## Films that contain indium: mean nearest-neighbour distance and surface energy

Calculated values of mean nearest-neighbour distance and surface energy for 8 films that contain indium follow. All runs used SevenNet-0 in SevenNet.

| crystal | crystal structure | film | mean nearest-neighbour distance (Å) | surface energy (J/m²) |
|---|---|---|---|---|
| InBi(110) | zinc blende | 7.3 Å | 2.9007 | 0.274 |
| InSb(110) | zinc blende | 4.7 Å | 2.8102 | 0.278 |
| AlIn2Sb3(100) | I-4m2 | 6.8 Å | 2.7583 | 0.343 |
| In2NiAgPd(11-20) | P3m1 | 4.4 Å | 2.6957 | 0.789 |
| In3Ni2(0001) | P-3m1 | 15.8 Å | 2.6532 | 0.611 |
| GaInP2(11-20) | R-3m | 7.5 Å | 2.4674 | 0.484 |
| Al2Ga2InAs2P3(010) | Cm | 6.0 Å | 2.3883 | 0.637 |
| Al2GaInN4(010) | Cm | 8.1 Å | 1.9042 | 1.520 |

Where the mean nearest-neighbour distance is larger, the surface energy is mostly lower. In2NiAgPd(11-20) runs against this: its mean nearest-neighbour distance is larger than that of GaInP2(11-20) (2.6957 Å against 2.4674 Å), but its surface energy is higher (0.789 J/m² against 0.484 J/m²). The mean nearest-neighbour distance is largest for InBi(110) (2.9007 Å) and smallest for Al2GaInN4(010) (1.9042 Å).